Below are 7 films with (10-11) faces with their ionisation energy and band gap. The values come from PBEsol calculations in VASP.

| crystal | crystal structure | film | ionisation energy (eV) | band gap (eV) |
|---|---|---|---|---|
| TiO2(10-11) | P3_121 | 7.8 Å | 7.915 | 3.41 |
| GeS2(10-11) | P3_221 | 8.0 Å | 6.279 | 0.67 |
| C(10-11) | R-3 | 4.0 Å, H-capped | 4.604 | 3.52 |
| Ge(10-11) | P6_3/mmc | 10.9 Å, H-capped | 4.386 | 0.66 |
| SrZn2Sb2(10-11) | P-3m1 | 6.9 Å | 4.285 | 0.49 |
| MgZn2N2(10-11) | P-3m1 | 12.8 Å | 4.014 | 0.34 |
| BaCd2Sb2(10-11) | – | 7 Å, Ba at the surface | 3.780 | 0.58 |

On the whole, the band gap is larger where the ionisation energy is higher. The tendency does not hold for TiO2(10-11) and C(10-11). Although TiO2(10-11) has the higher ionisation energy of the two (7.915 eV, 4.604 eV), its band gap of 3.41 eV is smaller than the 3.52 eV of C(10-11). The extremes of band gap are C(10-11) with 3.52 eV and MgZn2N2(10-11) with 0.34 eV.